### Table of Fermi velocity, volume per atom and density for crystals of two elements

For 12 crystals of two elements, the Fermi velocity, volume per atom and density were calculated with PBEsol, using ABINIT 10.8.3, and the results are collected in the following table.

<table>
<tr><th>crystal</th><th>structure</th><th>mean Fermi velocity (×10⁵ m/s)</th><th>volume per atom (Å³)</th><th>density (g/cm³)</th></tr>
<tr><td>FePt</td><td>CsCl type</td><td>3.1</td><td>13.710</td><td>15.2</td></tr>
<tr><td>LuAu</td><td>CsCl type</td><td>7.1</td><td>21.010</td><td>14.7</td></tr>
<tr><td>HfPd</td><td>CsCl type</td><td>5.7</td><td>17.752</td><td>13.3</td></tr>
<tr><td>AuSn2</td><td>I4/mmm</td><td>9.8</td><td>22.954</td><td>10.5</td></tr>
<tr><td>Ag2Pb</td><td>antifluorite</td><td>10.4</td><td>23.735</td><td>9.9</td></tr>
<tr><td>In2Pd</td><td>antifluorite</td><td>11.7</td><td>21.452</td><td>8.7</td></tr>
<tr><td>SiPb</td><td>I-4m2</td><td>11.9</td><td>23.483</td><td>8.3</td></tr>
<tr><td>TiCo3</td><td>Cu3Au type</td><td>2.3</td><td>11.226</td><td>8.3</td></tr>
<tr><td>CoSe</td><td>NiAs type</td><td>3.4</td><td>14.004</td><td>8.2</td></tr>
<tr><td>In2Pb</td><td>antifluorite</td><td>7.6</td><td>31.820</td><td>7.6</td></tr>
<tr><td>TiN</td><td>P6_3/mmc</td><td>4.9</td><td>10.926</td><td>4.7</td></tr>
<tr><td>AlP</td><td>WC type</td><td>11.5</td><td>16.464</td><td>2.9</td></tr>
</table>

The Fermi velocity is highest for SiPb, at 11.9 ×10⁵ m/s, and lowest for TiCo3, at 2.3 ×10⁵ m/s. A tendency can be seen in the table: a higher Fermi velocity mostly comes with a larger volume per atom.

Compare In2Pd with In2Pb. The Fermi velocity is higher for In2Pd (11.7 ×10⁵ m/s, against 7.6 ×10⁵ m/s), while the volume per atom of In2Pd is smaller (21.452 Å³, against 31.820 Å³). Averaged over the 3 crystals that contain lead, the Fermi velocity is 10.0 ×10⁵ m/s. For the remaining crystals the mean is 6.6 ×10⁵ m/s.